Calculated values of band gap, volume per atom and density across crystals of space group C2/m

The table below lists the band gap, volume per atom and density of 6 crystals of space group C2/m, calculated with optPBE-vdW in VASP 6.6.1.

```
crystal,band gap (eV),volume per atom (Å³),density (g/cm³)
Sc2InCu3O6,1.737,13.6,5.006
Y2AlCu3O6,2.304,13.8,4.941
ScIn2Cu3O6,1.020,14.0,5.549
SnO2,0.750,14.6,5.701
LaAlAu2O4,1.383,15.4,8.401
SrCa2Te3,1.704,34.5,4.412
```

At 8.401 g/cm³, the density of LaAlAu2O4 is the highest in the set. At the other end, SrCa2Te3 has a density of 4.412 g/cm³. Sorting the table by band gap shows the density generally decreasing, with some exceptions. Sc2InCu3O6 and SrCa2Te3 go against this tendency. Sc2InCu3O6 has the larger band gap (1.737 eV against 1.704 eV), yet its density is higher (5.006 g/cm³ against 4.412 g/cm³).